# Results for the maximum shift of a host atom and outward shift of the neighbours of point defects in crystals that contain arsenic

Using VASP 6.6.1 and PBEsol, we determined the maximum shift of a host atom and outward shift of the neighbours of 15 point defects in crystals that contain arsenic. The table summarizes these results.

```
crystal      crystal structure                                                       defect  max. shift of a host atom (Å)  mean outward shift of neighbours (Å)
AlGa4As5                   R3m                   As vacancy (site 4 of 5), cell of 29 atoms                          0.622                                  -0.3
AlIn2Sb2As                P3m1                  Sb vacancy (next to 4 In), cell of 23 atoms                          0.476                                  -0.2
AlIn5As5P                   Cm             P-on-In antisite (site 3 of 5), cell of 24 atoms                          0.248                                  -0.2
Al6As5P                   P3m1                   Al vacancy (site 6 of 6), cell of 47 atoms                          0.131                                  -0.1
Ga3SbAsP                  P3m1                           P-on-As antisite, cell of 24 atoms                          0.066                                  -0.1
In6SbAs2P3               P-4m2            As-on-In antisite (site 1 of 3), cell of 24 atoms                          0.064                                   0.0
In4Sb2AsP                  R3m            In-on-Sb antisite (site 1 of 2), cell of 32 atoms                          0.092                                   0.0
Al2GaAsP2                 Imm2                          Ga-on-Al antisite, cell of 30 atoms                          0.007                                   0.0
Al3Ga2As2P3                R3m   Al-on-Ga antisite (next to 3 As and 1 P), cell of 30 atoms                          0.011                                   0.0
SrMn2As2                 P-3m1                                 Mn vacancy, cell of 29 atoms                          0.105                                   0.0
Al2InAsP2                 P3m1   As-on-P antisite (next to 3 Al and 1 In), cell of 24 atoms                          0.077                                   0.1
AlGa3AsP3                 P3m1   Al-on-P antisite (next to 1 Al and 3 Ga), cell of 32 atoms                          0.184                                   0.1
Al3InSb2As2               Pmm2  In-on-As antisite (next to 2 Al and 2 In), cell of 32 atoms                          0.258                                   0.1
In2AsP                      Pm             In-on-P antisite (site 2 of 3), cell of 24 atoms                          0.189                                   0.2
Al2GaSbAs2                P3m1                          Sb-on-Ga antisite, cell of 24 atoms                          0.244                                   0.2
```

The calculations placed the As vacancy in AlGa4As5 at the top of the range in maximum shift of a host atom, with 0.622 Å, and the Ga-on-Al antisite in Al2GaAsP2 at the bottom, with 0.007 Å. No clear relation between the outward shift of the neighbours and the maximum shift of a host atom was found in this table. The 10 crystals that contain phosphorus had a mean maximum shift of a host atom of 0.107 Å, compared with 0.341 Å for the others.